**Calculated mean nearest-neighbour distance and Young's modulus of crystals of space group C2/m**

What follows are 18 crystals of space group C2/m with their mean nearest-neighbour distance and Young's modulus. Every value comes from our own SevenNet-l3i5+D3(BJ) calculations in SevenNet.

```
crystal      mean nearest-neighbour distance (Å)  Young's modulus (GPa)
Mg4NiO5                                    2.090                 267.33
YSc2In2N5                                  2.270                 246.08
YInN2                                      2.314                 215.51
Sc4GeO8                                    1.980                 134.26
LaAlCu2O4                                  1.903                 109.04
In4GeO8                                    2.020                  99.69
MgZnH4O4                                   1.199                  95.55
CaMgH4O4                                   1.223                  79.72
PtSn2Se2S4                                 2.512                  53.69
Sn3Se2S4                                   2.607                  44.43
SbAsTe2S                                   2.651                  41.03
Zn3Bi2S2Cl8                                2.564                  34.96
Mg3Bi2S2Cl8                                2.602                  28.46
Cd3Bi2S2Cl8                                2.620                  28.22
Hg3Bi2S2Cl8                                2.612                  26.42
Hg3Sb2S2Cl8                                2.521                  25.11
Sb2TeSe4                                   2.715                  20.53
LiBiCl4                                    2.626                  19.92
```

The Young's modulus ranges from 19.92 GPa for LiBiCl4 up to 267.33 GPa for Mg4NiO5. If you sort by mean nearest-neighbour distance, you will see the Young's modulus fall as the mean nearest-neighbour distance rises for most of the crystals, though not for every one.

For Mg4NiO5 and MgZnH4O4 the rule breaks down. The mean nearest-neighbour distance is 2.090 Å for Mg4NiO5 and 1.199 Å for MgZnH4O4, while the Young's modulus is 267.33 GPa for Mg4NiO5 and 95.55 GPa for MgZnH4O4, so the Young's modulus of Mg4NiO5 is higher. Each step down the group in Zn3Bi2S2Cl8 34.96 GPa, Cd3Bi2S2Cl8 28.22 GPa, Hg3Bi2S2Cl8 26.42 GPa brings a lower value of the Young's modulus. Averaged over the 3 crystals that contain indium, the Young's modulus is 187.09 GPa, compared with 67.24 GPa for the remaining ones.